In CP2K, with LDA, the bulk modulus, longitudinal speed of sound and transverse speed of sound were calculated for 9 crystals of 5 elements, and the table reports the results.

| crystal | structure | bulk modulus (GPa) | longitudinal speed of sound (km/s) | transverse speed of sound (km/s) |
|---|---|---|---|---|
| AlGaIn2Sb3As | Amm2 | 53.36 | 4.08 | 2.3 |
| AlGaCuAgTe4 | I-4 | 56.78 | 3.86 | 2.0 |
| Al2GaInSb2As2 | Pm | 60.29 | 4.58 | 2.6 |
| AlIn3SbAsP2 | Cm | 63.93 | 4.60 | 2.5 |
| GaCd2AgSe2S2 | Fmm2 | 65.05 | 4.09 | 1.9 |
| RbKAlAgF6 | F-43m | 69.12 | 4.59 | 2.0 |
| AlGaIn2As2P2 | Fmm2 | 72.53 | 5.09 | 2.8 |
| ZnAlGaSiAs4 | I-4 | 76.47 | 5.39 | 3.1 |
| ZnCuAgGeS4 | I-4 | 85.28 | 5.11 | 2.5 |

Crystals with a higher bulk modulus mostly have a higher longitudinal speed of sound as well. With a bulk modulus of 56.78 GPa, AlGaCuAgTe4 exceeds AlGaIn2Sb3As (53.36 GPa) in this respect, yet the longitudinal speed of sound of AlGaCuAgTe4, 3.86 km/s, is lower than that of AlGaIn2Sb3As, 4.08 km/s. On average, the bulk modulus is 59.19 GPa for the 3 crystals that contain antimony and 70.87 GPa for the rest.